# Crystals that contain carbon: minimum direct gaps

For 9 crystals that contain carbon, the minimum direct gaps were calculated with rev-vdW-DF2, using VASP 6.6.1, and the results are collected in the following table. These calculations start from structures that had already been relaxed with PBEsol. The mean atomic mass given in the table is not a result of the calculations but follows directly from the formula.

```
crystal  structure  minimum direct gap (eV)  mean atomic mass (u)
CO2           C2/c                     5.64                 14.67
GeB12C2         Cm                     2.32                 15.09
SiC         P6_3mc                     3.37                 20.05
Al4C3         R-3m                     2.04                 20.57
TiSiC2        P3m1                     1.12                 24.99
CdCO3         R-3c                     3.77                 34.48
ZrSiC2        P3m1                     1.16                 35.83
Ga2CS          R3m                     1.09                 45.88
HfSiC2        P3m1                     1.04                 57.65
```

A larger minimum direct gap is, for the most part, accompanied by a lower mean atomic mass. CdCO3 departs from this tendency. Its minimum direct gap is larger than that of GeB12C2 (3.77 eV against 2.32 eV), yet its mean atomic mass is higher (34.48 u against 15.09 u). Of the crystals listed, CO2 has the largest minimum direct gap, at 5.64 eV, and HfSiC2 the smallest minimum direct gap, at 1.04 eV. No regular progression of the minimum direct gap is seen when a single element is replaced by heavier members of its group: TiSiC2 1.12 eV, ZrSiC2 1.16 eV, HfSiC2 1.04 eV.